Comparison of films with (10-10) faces by electron affinity, ionisation energy, surface energy and minimum direct gap

All values below come from PBEsol calculations in the unnamed plane-wave code and give the electron affinity, ionisation energy, surface energy and minimum direct gap of 11 films with (10-10) faces.

| crystal | crystal structure | film | electron affinity (eV) | ionisation energy (eV) | surface energy (J/m²) | minimum direct gap (eV) |
|---|---|---|---|---|---|---|
| AlAs(10-10) | wurtzite | 6.9 Å | 3.90 | 5.4 | 0.697 | 1.7 |
| SrNiO3(10-10) | P6_3mc | 4.6 Å | 2.92 | 3.8 | 0.667 | 1.3 |
| InAs(10-10) | wurtzite | 18.7 Å | 4.55 | 4.8 | 0.472 | 0.3 |
| ZnO(10-10) | wurtzite | 8.4 Å | 4.82 | 5.8 | 0.986 | 1.0 |
| MgCdO2(10-10) | R-3m | 5.4 Å | 3.79 | 4.1 | 1.623 | 0.3 |
| SiO2(10-10) | P3_121 | 10.0 Å | 4.11 | 8.0 | 2.012 | 3.9 |
| WTeO6(10-10) | R-3 | 7.3 Å | 6.85 | 7.9 | 0.945 | 1.0 |
| Ca2PbF6(10-10) | P-3m1 | 13.7 Å | 1.86 | 6.6 | 0.587 | 4.9 |
| PbSnS2(10-10) | R-3m | 8.3 Å | 4.17 | 4.6 | 0.415 | 0.5 |
| Sc2InN3(10-10) | P-3m1 | 11.1 Å | 3.41 | 3.7 | 2.922 | 0.4 |
| ZnHgS2(10-10) | P6_3mc | 3.4 Å | 4.12 | 5.5 | 0.245 | 1.4 |

In this set, electron affinities do not follow surface energies in any clear way. Of all entries, ZnHgS2(10-10) shows the lowest surface energy, 0.245 J/m², and Sc2InN3(10-10) the highest surface energy, 2.922 J/m².